### Calculated density, elastic constant C11 and shear modulus for crystals of space group P-6m2

The table below lists the density, elastic constant C11 and shear modulus of 11 crystals of space group P-6m2, calculated with PBEsol in VASP.

| crystal | density (g/cm³) | C11 (GPa) | shear modulus (GPa) |
|---|---|---|---|
| RbSr2AsI2 | 4.27 | 39.36 | 13 |
| K2Be2BiAs | 4.11 | 99.70 | 25 |
| CsSr2AsI2 | 4.46 | 37.23 | 13 |
| CrMoCN | 8.03 | 650.58 | 258 |
| Cu3Pd3Sn2 | 10.41 | 200.48 | 47 |
| LuGaIn2O6 | 7.39 | 243.80 | 55 |
| Sn2SbBr | 5.92 | 51.38 | 15 |
| Zr2Mo3N5 | 8.38 | 548.92 | 165 |
| CsZnAs | 5.08 | 86.31 | 22 |
| NbCo6W | 11.59 | 490.55 | 145 |
| KSr2AsI2 | 4.06 | 41.11 | 13 |

In general, the elastic constant C11 is higher where the shear modulus is higher. The highest elastic constant C11 in the table belongs to CrMoCN (650.58 GPa), whereas the lowest elastic constant C11 is found for CsSr2AsI2 (37.23 GPa). The sequence KSr2AsI2 41.11 GPa, RbSr2AsI2 39.36 GPa, CsSr2AsI2 37.23 GPa follows one element down its group while the other elements stay the same. Over this sequence the elastic constant C11 goes down at each step. Averaged over the 5 crystals that contain arsenic, the elastic constant C11 is 60.74 GPa. The average for the other crystals is 364.29 GPa.